## Computed densities of states at the Fermi level across crystals that contain oxygen

Using FLEUR with PBE, the densities of states at the Fermi level were calculated for 15 crystals that contain oxygen, and the table below gives the values. Prior to the calculations reported here, each structure was relaxed with PBEsol. As for the mean atomic mass, it follows from the formula rather than from the calculations.

```
crystal	DOS at the Fermi level (states/eV per atom)	mean atomic mass (u)
VO2 (P4_2/mnm)	0.456	27.65
Ti4Al2CO (P-3m1)	0.391	34.18
MoO3 (ReO3 type)	0.151	35.99
SrSc2NbO6 (R32)	0.581	36.64
ZnFeO2 (P4/mmm)	0.604	38.31
ZnCuO2 (P4/mmm)	0.366	40.23
ZnCuO2 (P3m1)	0.631	40.23
SrFeO2 (P4/mmm)	0.840	43.87
ZnCdO2 (P4/mmm)	0.044	52.45
Pr2TiCdO6 (Fm-3m)	2.402	53.81
Ba2ZrNbO6 (P4/mmm)	0.220	55.48
ZrNbPb2O6 (P4/mmm)	0.392	69.45
WO2 (P4_2/mnm)	0.241	71.95
Ta2CuHgO6 (R32)	0.159	72.20
FePbO2 (P4/mmm)	1.136	73.76
```

Within this set, the density of states at the Fermi level and the mean atomic mass do not follow each other in any clear way. With 2.402 states/eV per atom, Pr2TiCdO6 shows the highest density of states at the Fermi level of the set, whereas ZnCdO2, at 0.044 states/eV per atom, shows the lowest density of states at the Fermi level. For Ti4Al2CO, the density of states at the Fermi level is 0.391 states/eV per atom and the mean atomic mass is 34.18 u. For ZrNbPb2O6, the density of states at the Fermi level is nearly the same at 0.392 states/eV per atom, while the mean atomic mass is clearly different at 69.45 u.